Calculated density of states near the Fermi level and outward shift of the neighbours of point defects in crystals that contain copper

Each of the 8 point defects in crystals that contain copper below was calculated with r2SCAN+D3(BJ) in the unnamed plane-wave code, and the table gives the resulting density of states near the Fermi level and outward shift of the neighbours.

| crystal | crystal structure | defect | DOS within 0.4 eV of the Fermi level (states/eV per atom) | mean outward shift of neighbours (Å) |
|---|---|---|---|---|
| NbCuPd6 | P4/mmm | Pd vacancy (next to 4 Nb and 8 Pd), cell of 31 atoms | 0.66 | -0.059 |
| ZnCuO2 | P3m1 | Zn-on-Cu antisite (site 3 of 3), cell of 48 atoms | 0.65 | 0.017 |
| Cu2TeSe | Pmm2 | Se vacancy, cell of 31 atoms | 0.45 | 0.139 |
| CuTe | Pmmn | Cu vacancy, cell of 31 atoms | 0.41 | -0.081 |
| LaCu7O12 | Im-3 | Cu vacancy (6-fold site), cell of 39 atoms | 0.40 | 0.112 |
| In4CuAg | I422 | Cu vacancy, cell of 23 atoms | 0.39 | -0.037 |
| ThCu2Si2 | I4/mmm | Cu-on-Si antisite, cell of 25 atoms | 0.27 | 0.032 |
| Al3Cu2 | P-3m1 | Al vacancy (6-fold site), cell of 44 atoms | 0.22 | -0.075 |

Knowing the density of states near the Fermi level of a crystal in this set says little about its outward shift of the neighbours.